The values of mean nearest-neighbour distance and transverse speed of sound below were calculated, not measured. They cover 11 crystals of space group Im-3m and were obtained with PBEsol in VASP 6.6.1.

```
crystal      mean nearest-neighbour distance (Å)  transverse speed of sound (km/s)
Cs4I3Br                                   3.8602                             1.322
Cs3RbBr4                                  3.6480                             1.464
Cs4BrCl3                                  3.5683                             1.571
K4Br3Cl                                   3.3708                             1.822
LiSc3Pd4                                  2.7779                             2.021
YSc3Ag4                                   2.9757                             2.192
Al3Ni4Sn                                  2.5418                             3.075
Al4RuOs3                                  2.5901                             3.195
AlRu4Si3                                  2.5265                             3.786
Al4Co3Os                                  2.4942                             4.010
Ca12Si3SnO4                               2.5379                             4.160
```

On the whole, the mean nearest-neighbour distance drops as the transverse speed of sound rises. One exception involves YSc3Ag4 and LiSc3Pd4. Of the two, YSc3Ag4 has the higher transverse speed of sound, 2.192 km/s to 2.021 km/s. Its mean nearest-neighbour distance, at 2.9757 Å, is larger than the 2.7779 Å of LiSc3Pd4. The mean nearest-neighbour distance ranges from 2.4942 Å for Al4Co3Os to 3.8602 Å for Cs4I3Br.